Crystals that contain cadmium: band gaps

What follows are calculated band gaps for 10 crystals that contain cadmium. I did the calculations in GPAW at the HSE06@PBE level. The atomic positions and cells were taken from a prior r2SCAN relaxation. Unlike the other columns, the mean atomic mass needs no calculation. The formula determines it.

```
crystal,mean atomic mass (u),band gap (eV)
Cd3Pb3SeS5 (P3m1),99.84,1.083
Cd5Te3Se2 (Cm),110.28,1.184
ZnCd3TeSe2S (Cm),90.03,1.353
CdSe (wurtzite),95.69,1.372
Zn3CdTe2Se2 (Pm),90.21,1.377
MgZnCdO3 (Cm),41.68,2.303
MgZnCd2S4 (Cm),55.34,2.629
Ba2CdS3 (Pnma),80.54,3.093
CaCdSn2O6 (R3),48.59,3.421
CsLuCdS3 (Cmcm),86.08,3.694
```

The band gap ranges from 1.083 eV for Cd3Pb3SeS5 up to 3.694 eV for CsLuCdS3. As far as I can see, band gap tends to drop as mean atomic mass rises in this set.

I'd point out CsLuCdS3 and MgZnCdO3 as a counterexample. CsLuCdS3 has a mean atomic mass of 86.08 u and MgZnCdO3 one of 41.68 u, while their band gaps are 3.694 eV and 2.303 eV, so the band gap of CsLuCdS3 is larger. If I take only the 5 crystals that contain selenium, the band gap averages 1.274 eV. The others average 3.028 eV.